A comparison of mean nearest-neighbour distance, minimum optical phonon frequency and maximum zone-centre phonon frequency without LO shift in crystals of space group Pmm2

The table below lists the mean nearest-neighbour distance, minimum optical phonon frequency and maximum zone-centre phonon frequency without LO shift of 12 crystals of space group Pmm2. All values were calculated with MACE-MPA-0 in MACE.

| crystal | mean nearest-neighbour distance (Å) | min. optical phonon at Γ (cm⁻¹) | max. phonon at Γ, no LO shift (cm⁻¹) |
|---|---|---|---|
| GaInAsP | 2.5075 | 72.1 | 309.2 |
| KGaSeO | 2.2414 | 53.1 | 438.2 |
| Cu2AgSn | 2.7587 | 50.5 | 170.8 |
| NiCuAg4Ge2 | 2.6918 | 14.9 | 177.1 |
| Zr3Ti4MoSi8 | 2.6024 | −67.6 | 368.1 |
| NbSnPb2O6 | 2.0587 | −78.9 | 796.6 |
| BaCaNb2O6 | 2.1623 | −85.2 | 588.2 |
| YGaIn2P4 | 2.6881 | −110.3 | 268.2 |
| Mg2TiSnO6 | 1.9398 | −121.8 | 860.1 |
| ZnCdCu2O4 | 2.0912 | −148.5 | 458.8 |
| GaCuSn2O6 | 2.0366 | −154.7 | 668.1 |
| Sr2HfTiO6 | 2.1014 | −159.9 | 775.6 |

The mean nearest-neighbour distance ranges from 1.9398 Å for Mg2TiSnO6 up to 2.7587 Å for Cu2AgSn. As a rough trend, the maximum zone-centre phonon frequency without LO shift is lower for crystals whose mean nearest-neighbour distance is larger. Zr3Ti4MoSi8 and GaInAsP go against this tendency. Zr3Ti4MoSi8 has the larger mean nearest-neighbour distance of the two (2.6024 Å against 2.5075 Å), but its maximum zone-centre phonon frequency without LO shift (368.1 cm⁻¹) is higher than that of GaInAsP (309.2 cm⁻¹).

It is worth explaining the negative values in the phonon table. They are imaginary frequencies, and an imaginary frequency indicates that the structure is unstable in its current form.